Summary of band gap and mean nearest-neighbour distance for films that contain bromine

This table holds calculated band gap and mean nearest-neighbour distance for 14 films that contain bromine, obtained with PBE in GPAW 26.7.0.

```
crystal          crystal structure                               film  band gap (eV)  mean nearest-neighbour distance (Å)
RbKIBr(110)                 P4/mmm                             14.1 Å           4.00                                 3.50
BaBrCl(100)                 P4/nmm                              4.9 Å           5.18                                 3.13
SrBr2(100)                    Pnma                             11.5 Å           4.44                                 3.10
CsPbBr3(010)                  Pnma                              4.7 Å           3.73                                 2.96
RbMnBr3(10-10)            P6_3/mmc                              6.6 Å           1.30                                 2.85
Cs2CaZnBr6(110)              Fm-3m                             15.7 Å           2.66                                 2.84
Sn3Br(0001)                      –  12 Å, H-capped, Br at the surface           0.00                                 2.69
TiBrCl(100)                 P4/nmm                              9.2 Å           0.28                                 2.62
CsAlBr4(001)                  Pnma                             10.3 Å           4.30                                 2.58
Ge2Sn2Br(0001)                   –  14 Å, H-capped, Br at the surface           0.00                                 2.55
GeSnBr(0001)                     –   7 Å, H-capped, Br at the surface           0.00                                 2.50
CuAgBr2(11-20)                 R3m                              6.3 Å           1.70                                 2.46
Ge4Br(0001)                      –  13 Å, H-capped, Br at the surface           0.00                                 2.43
Ge3Br(0001)                      –  10 Å, H-capped, Br at the surface           0.00                                 2.41
```

With almost equal mean nearest-neighbour distance (2.62 Å for TiBrCl(100), 2.58 Å for CsAlBr4(001)), the two differed clearly in band gap, at 0.28 eV and 4.30 eV. As a tendency, crystals with a larger mean nearest-neighbour distance also showed a larger band gap. Sn3Br(0001) and CuAgBr2(11-20) went against this. Sn3Br(0001) had the larger mean nearest-neighbour distance, 2.69 Å against 2.46 Å, but its band gap, 0.00 eV, was smaller than the 1.70 eV of CuAgBr2(11-20). The mean band gap was 0.00 eV for the 4 crystals that contain germanium, against 2.76 eV for the rest.